Each row of the table is one of 10 films with (001) faces. The columns give the work function, density of states near the Fermi level and mean nearest-neighbour distance. These are results of LDA calculations in SIESTA 5.4.2.

| crystal | crystal structure | film | work function (eV) | DOS within 0.2 eV of the Fermi level (states/eV per atom) | mean nearest-neighbour distance (Å) |
|---|---|---|---|---|---|
| Sr2CrO4(001) | I4/mmm | 12.6 Å | 2.24 | 0.364 | 2.07 |
| Ti2NbN3(001) | I4/mmm | 6.4 Å | 3.28 | 0.348 | 2.07 |
| Fe4Co(001) | I4/mmm | 14.1 Å | 3.86 | 1.140 | 2.37 |
| Al9Rh2(001) | – | 9 Å, Al at the surface | 4.30 | 0.344 | 2.47 |
| Ni3Sn4(001) | C2/m | 15.3 Å | 4.37 | 0.553 | 2.54 |
| NiCu4Ag2(001) | – | 8 Å, Ag at the surface | 4.59 | 0.394 | 2.46 |
| Ni2Cu5(001) | C2/m | 14.9 Å | 4.84 | 0.597 | 2.43 |
| NiSi(001) | P2_13 | 9.0 Å | 4.85 | 0.306 | 2.29 |
| Ru(001) | fcc | 5.6 Å | 5.04 | 1.668 | 2.61 |
| Pt2Mo(001) | Immm | 8.3 Å | 5.43 | 0.895 | 2.67 |

The work function and the mean nearest-neighbour distance tend to rise together. There may be exceptions. Compare NiSi(001) with Al9Rh2(001). NiSi(001) has a work function of 4.85 eV, Al9Rh2(001) one of 4.30 eV. Still, NiSi(001) has a smaller mean nearest-neighbour distance, with 2.29 Å against 2.47 Å. Compare Ni2Cu5(001) with Ni3Sn4(001). The work function is 4.84 eV for Ni2Cu5(001) and 4.37 eV for Ni3Sn4(001). Ni2Cu5(001) thus has the larger work function. Its mean nearest-neighbour distance is nevertheless smaller, with 2.43 Å versus 2.54 Å. This is another exception.